Computed mean nearest-neighbour distance and density for crystals that contain aluminium

We calculated the mean nearest-neighbour distance and density of 17 crystals that contain aluminium with PBEsol in VASP. The results are collected in the table. The mean atomic mass is derived from the composition and does not depend on the calculations.

| crystal | mean atomic mass (u) | mean nearest-neighbour distance (Å) | density (g/cm³) |
|---|---|---|---|
| Ti2Ta2AlRu5 (Amm2) | 99.0 | 2.626 | 11.328 |
| Al2Ga2Bi2SbP (C2) | 95.5 | 2.513 | 5.716 |
| Al2CuIr (Cmme) | 77.4 | 2.540 | 9.700 |
| Al2NiPt (P2_1) | 76.9 | 2.457 | 9.599 |
| AlGaAg2Se2S2 (C2) | 66.8 | 2.364 | 4.958 |
| AlGa7As6N2 (R3) | 62.0 | 2.139 | 5.758 |
| Al4NiAg3 (R3) | 61.3 | 2.540 | 6.742 |
| Al2In3SbN4 (Cm) | 57.6 | 2.074 | 5.946 |
| LaAl4Bi3O12 (Im-3m) | 53.3 | 2.035 | 8.334 |
| Al6CuPt (P-6m2) | 52.6 | 2.494 | 5.577 |
| Al5GaSbAs3P2 (Cm) | 51.1 | 2.425 | 3.694 |
| TaAlO4 (P-4m2) | 45.3 | 1.910 | 7.710 |
| AlNi (P-3m1) | 42.8 | 2.401 | 5.639 |
| YAl2Ga4InN8 (Pm) | 40.5 | 1.944 | 5.447 |
| Ti2AlC (P6_3/mmc) | 33.7 | 2.285 | 4.104 |
| Cr3AlB4 (Pmmm) | 28.3 | 1.948 | 5.516 |
| VAlO4 (Cmcm) | 23.7 | 1.739 | 3.637 |

Among these crystals, the density is highest for Ti2Ta2AlRu5, at 11.328 g/cm³, and lowest for VAlO4, at 3.637 g/cm³. The mean atomic mass and the density tend to rise together: a higher mean atomic mass usually comes with a higher density. AlGaAg2Se2S2 and TaAlO4 run against this tendency. The mean atomic mass is 66.8 u for AlGaAg2Se2S2 and 45.3 u for TaAlO4, but the density of AlGaAg2Se2S2, 4.958 g/cm³, is lower than that of TaAlO4, 7.710 g/cm³. Density is mean atomic mass over volume per atom, so the larger volume per atom of AlGaAg2Se2S2 (22.4 Å³, against 9.8 Å³ for TaAlO4) makes it the less dense crystal even though its atoms are heavier.